## Crystals that contain tin and their calculated minimum optical phonon frequency and Young's modulus

Calculations with SevenNet 0.13.0 at the SevenNet-l3i5 level yielded the minimum optical phonon frequency and Young's modulus reported below for 18 crystals that contain tin.

| crystal | structure | min. optical phonon at Γ (cm⁻¹) | Young's modulus (GPa) |
|---|---|---|---|
| Sn3Te2S | P-3m1 | −59.0 | 55.72 |
| Ge2SnS3 | P-3m1 | −109.5 | 74.66 |
| In2SnTe | I-42d | 24.0 | 16.44 |
| ZnCdNiSn | P3m1 | 82.5 | 42.37 |
| CdCu2SnO4 | P-3m1 | 27.3 | 61.24 |
| Ge2SnPb | R3m | 32.2 | 31.85 |
| CoNiSn8 | C222 | 39.5 | 35.17 |
| Ni4GeSn | P-6m2 | −49.4 | 42.40 |
| Si5Sn | P3m1 | 75.7 | 94.27 |
| InW6Sn | Pm-3 | 87.1 | 164.69 |
| Al2SnO5 | Pnma | −78.4 | 145.05 |
| Zn3Sn2PbP6 | P-4m2 | 44.4 | 72.80 |
| Mg4HfSnO8 | P2/m | 71.9 | 178.99 |
| ZrTiSn2O6 | R3m | 54.7 | 85.94 |
| Ni2AuSn | Ama2 | 36.9 | 64.83 |
| Fe2RuSn | F-43m | 103.0 | 40.21 |
| MgZn2SnO4 | C2/m | −71.2 | 79.59 |
| SnSiO4 | P2_1 | −28.8 | 25.63 |

The data do not reveal a clear dependence of the Young's modulus on the minimum optical phonon frequency. The minimum optical phonon frequency is highest for Fe2RuSn (103.0 cm⁻¹) and lowest for Ge2SnS3 (−109.5 cm⁻¹). The 3 crystals that contain germanium have a mean minimum optical phonon frequency of −42.2 cm⁻¹, while the remaining ones average 27.3 cm⁻¹. Negative entries among the phonon frequencies in this table stand for imaginary modes, and their presence means that the corresponding structure is unstable in this form.